# Point defects in crystals that contain oxygen and their substitution energy, distance to the site's neighbours and change in volume per atom

The table holds calculated substitution energy, distance to the site's neighbours and change in volume per atom. It covers 11 point defects in crystals that contain oxygen. The calculations used PBEsol in Quantum ESPRESSO 7.5.

```
crystal    crystal structure                                                              defect  substitution energy (eV)  mean distance to neighbours (Å)  change in volume (%)
MoO3               ReO3 type                                          Nb-doped, cell of 32 atoms                    -0.937                             1.95                  1.29
SrTiO3      cubic perovskite                                          Ta-doped, cell of 35 atoms                     0.650                             1.97                  1.62
Sr2PdO3                 Immm                                          Au-doped, cell of 30 atoms                     1.033                             2.05                  1.04
Li2O            antifluorite                                          Na-doped, cell of 24 atoms                     1.850                             2.13                  5.81
NbPO5                 P4/nmm                                           V-doped, cell of 28 atoms                     1.981                             1.83                 -1.34
BaSrTi2O6               I4mm                                           V-doped, cell of 30 atoms                     2.285                             1.93                 -1.45
AlCoO3                   R-3                                          Ga-doped, cell of 40 atoms                     2.946                             1.98                  0.81
TiO2                      C2                                          Cl-doped, cell of 24 atoms                     2.985                             2.36                 -2.00
MgZnO2                Pmn2_1   Ag-doped, +1% biaxial strain in the (001) plane, cell of 32 atoms                     3.946                             2.20                  1.66
MgZn2O3                P-3m1  Ag-doped, +3% biaxial strain in the (0001) plane, cell of 24 atoms                     6.029                             2.28                  1.31
BaTiO3                   R3m                                          Fe-doped, cell of 35 atoms                     6.600                             1.86                 -0.49
```

Of all entries, Fe-doped BaTiO3 has the highest substitution energy: 6.600 eV. At the other end is Nb-doped MoO3, with -0.937 eV. In this table the substitution energy and the distance to the site's neighbours show no clear relation.

The defects have no charge, and the pure elements serve as the source and sink of atoms.